**Table of formation energy and volume per atom: crystals that contain silicon**

Below are formation energy and volume per atom for 15 crystals that contain silicon. The values come from revPBE calculations run in the unnamed plane-wave code. Mean atomic masses come from the formulas, not from the calculations. With revPBE, densities usually come out slightly low, since volumes come out slightly larger than measured. Such calculations leave open whether all of these crystals can be made. Some of them exist only on paper.

| crystal | structure | formation energy (eV/atom) | mean atomic mass (u) | volume per atom (Å³) |
|---|---|---|---|---|
| Ti3W3SiGe2 | P-62m | -0.37 | 96.50 | 15.84 |
| Lu2Ru3Si5 | Ibam | -0.78 | 79.36 | 16.24 |
| SiSn | wurtzite | 0.17 | 73.40 | 28.43 |
| SiSn | NiAs type | 0.43 | 73.40 | 23.25 |
| Ti3Mo3SiGe2 | P-62m | -0.50 | 67.20 | 15.82 |
| Lu2Ni3Si5 | Ibam | -0.71 | 66.64 | 14.94 |
| Lu2Fe3Si5 | Ibam | -0.62 | 65.79 | 14.59 |
| Si2Ge3Sn | Cc | 0.05 | 65.46 | 24.69 |
| Si2Ge3Sn | Cm | 0.07 | 65.46 | 24.85 |
| Ti3Co3SiGe2 | P-62m | -0.64 | 54.86 | 13.70 |
| Ti3Ni3SiGe2 | P-62m | -0.69 | 54.78 | 13.96 |
| RuSi2 | fluorite | -0.22 | 52.41 | 15.40 |
| Nb2CrSi6 | C222 | -0.41 | 45.15 | 14.04 |
| Nb2VSi6 | C222 | -0.49 | 45.03 | 14.30 |
| TiSi2 | fluorite | 0.16 | 34.68 | 17.83 |

As a rule, where the volume per atom is larger, the formation energy is higher too. The tendency does not always hold. For Lu2Ru3Si5, the volume per atom is larger than for Nb2CrSi6 (16.24 Å³ against 14.04 Å³), and still its formation energy is lower (-0.78 eV/atom against -0.41 eV/atom). 0.43 eV/atom for SiSn (NiAs type) is the highest formation energy listed. The lowest is -0.78 eV/atom, for Lu2Ru3Si5. Mean formation energy: 0.18 eV/atom for the 4 crystals that contain tin, -0.48 eV/atom for the others.